Using Quantum ESPRESSO with PBEsol, band gap and formation energy were computed for 10 crystals that contain zinc, and these values make up the table below.

```
crystal         structure  band gap (eV)  formation energy (eV/atom)
CaHf4Zn2SnO12        Immm            3.5                     -2.8336
Zr2ZnPbO6          P4/mmm            0.2                     -2.2119
ZnCdO2             P4/nmm            0.0                     -0.8367
ZnPdO2               R-3m            0.0                     -0.7754
CdZnS2              I-42d            1.4                     -0.7208
MgZnHg2Se4             C2            0.2                     -0.5473
ZnCr2Se4           spinel            0.0                     -0.5423
MgZnHg2Te4            I-4            0.4                     -0.3524
MgZnC2N4       I2_12_12_1            3.7                     -0.3495
ScZnTlC2            P-4m2            0.0                      0.7154
```

Within this table, band gap and formation energy show no clear relation. Averaged over the 4 crystals that contain oxygen, the formation energy comes to -1.6644 eV/atom, compared with -0.2995 eV/atom for the rest. Reading down the column, ScZnTlC2 has the highest formation energy, 0.7154 eV/atom, and CaHf4Zn2SnO12 the lowest, -2.8336 eV/atom.